**A table of calculated Young's moduli for crystals of space group Cm**

We calculated the Young's moduli of 17 crystals of space group Cm with rigid-ion Morse, using LAMMPS 22 Jul 2025, and collected the results in the table below. The mean atomic mass in the table was obtained directly from the formula and not from the calculations.

```
crystal	Young's modulus (GPa)	mean atomic mass (u)
Mg2Zr3TiO10	186.59	33.13
MgZnSn2O6	96.76	42.31
Ba2Sr2CaO5	95.60	57.00
MgZnSi2GeO8	210.19	26.65
MgZnSi2O6	205.65	24.18
MnZn5O6	94.60	39.82
Mg2Zn5O7	98.44	34.82
Mg2SiGeO6	181.23	24.53
MgZnGeO4	72.79	32.33
MgZn4O5	100.49	36.58
Mg2Ti3SnO10	192.65	29.43
ScAlO3	193.96	23.99
Mg4Zn3O7	264.59	28.95
ZrSi2SnO8	41.69	32.84
MgGeO3	154.01	28.99
MgCo5O6	90.64	34.58
Sc2SiGeO7	184.72	27.51
```

The Young's modulus ranged from 41.69 GPa for ZrSi2SnO8 to 264.59 GPa for Mg4Zn3O7. Across the table, the Young's modulus mostly decreased where the mean atomic mass increased.

Against this tendency, the mean atomic mass of MgZnSn2O6 (42.31 u) exceeded that of ZrSi2SnO8 (32.84 u), while the Young's modulus of MgZnSn2O6, at 96.76 GPa, was higher than that of ZrSi2SnO8, at 41.69 GPa. The crystals Mg4Zn3O7 and MgGeO3 had nearly the same mean atomic mass (28.95 u and 28.99 u) but clearly different values of Young's modulus (264.59 GPa and 154.01 GPa).